The table lists the band gap and ionisation energy of 7 films with (110) faces, as calculated with PBEsol in Quantum ESPRESSO. Relaxation of the crystal structures had been carried out with r2SCAN in advance.

| crystal | crystal structure | film | band gap (eV) | ionisation energy (eV) |
|---|---|---|---|---|
| NaH(110) | rock salt | 11.9 Å | 2.73 | 4.06 |
| BeS(110) | zinc blende | 15.5 Å | 2.64 | 6.43 |
| NaNO2(110) | Imm2 | 15.2 Å | 2.34 | 5.67 |
| SiO2(110) | C222_1 | 13.2 Å | 1.79 | 6.33 |
| SrC2(110) | I4/mmm | 8.7 Å | 1.66 | 4.60 |
| AlSb(110) | zinc blende | 4.4 Å | 1.43 | 5.20 |
| AlAs(110) | zinc blende | 18.1 Å | 0.90 | 5.32 |

The largest band gap in the table is found for NaH(110) (2.73 eV), the smallest for AlAs(110) (0.90 eV). No systematic connection between the ionisation energy and the band gap can be made out from the values listed.